**Table of density and transverse speed of sound for crystals of two elements**

This table gives density and transverse speed of sound for 9 crystals of two elements. None of these values are measured. They come from MS2 calculations carried out in GPAW 26.7.0.

| crystal | structure | density (g/cm³) | transverse speed of sound (km/s) |
|---|---|---|---|
| Mg2Ge | antifluorite | 3.115 | 3.8 |
| InP | zinc blende | 4.724 | 2.7 |
| CdSe | wurtzite | 5.574 | 1.6 |
| GaSb | zinc blende | 5.575 | 2.4 |
| InAs | zinc blende | 5.593 | 2.2 |
| AgCl | rock salt | 5.600 | 1.1 |
| CdTe | wurtzite | 5.825 | 1.5 |
| CeS | rock salt | 6.356 | 2.8 |
| TaC | rock salt | 14.569 | 4.0 |

Of all the crystals listed, TaC has the highest transverse speed of sound, at 4.0 km/s. The lowest value belongs to AgCl, at 1.1 km/s. Knowing the density of a crystal in this table tells you little about its transverse speed of sound. Although the density of GaSb (5.575 g/cm³) is close to that of AgCl (5.600 g/cm³), their transverse speeds of sound differ clearly, at 2.4 km/s and 1.1 km/s.